**Crystals that contain niobium, calculated mean nearest-neighbour distance and formation energy**

For 18 crystals that contain niobium, the mean nearest-neighbour distance and formation energy were calculated with WC using GPAW 26.7.0. The results are given below.

```
crystal                mean nearest-neighbour distance (Å)  formation energy (eV/atom)
TiNb (Cmmm)                                         2.8009                        0.03
NbAl5 (P6_322)                                      2.7942                       -0.21
TiNb (CsCl type)                                    2.7937                        0.07
TaNbW2 (Pmmm)                                       2.7780                       -0.06
Nb2AlCu (Pmmm)                                      2.7193                       -0.13
NbMoGe4 (P4/mmm)                                    2.7102                       -0.30
TiNb (Pmmn)                                         2.7067                        0.10
NbRhSn (half-Heusler)                               2.6573                       -0.52
HfTiNb2Ge8 (C222)                                   2.6388                       -0.47
NbRhGe (half-Heusler)                               2.5634                       -0.59
NbCo2Ni (P4/mmm)                                    2.5381                       -0.26
Ta2NbCN2 (P-6m2)                                    2.2173                       -1.00
NbMoC2 (P4/mmm)                                     2.1964                       -0.28
Nb2VC3 (P-3m1)                                      2.1621                       -0.56
K2TaNbO6 (P4/mmm)                                   2.1547                       -2.67
CsNbO3 (P4mm)                                       2.0978                       -2.54
KNbO3 (P4mm)                                        2.0825                       -2.62
Li2TaNbO6 (R3)                                      1.9300                       -2.70
```

The highest formation energy in the table belongs to TiNb (Pmmn), at 0.10 eV/atom. The lowest formation energy belongs to Li2TaNbO6, at -2.70 eV/atom. In most cases, a higher formation energy goes with a larger mean nearest-neighbour distance. The tendency does not hold for TiNb (Pmmn) and NbAl5. Although TiNb (Pmmn) has the higher formation energy, 0.10 eV/atom compared with -0.21 eV/atom, its mean nearest-neighbour distance of 2.7067 Å is smaller than the 2.7942 Å of NbAl5. For the 4 crystals that contain oxygen, the mean formation energy is -2.63 eV/atom. For the remaining crystals it is -0.30 eV/atom.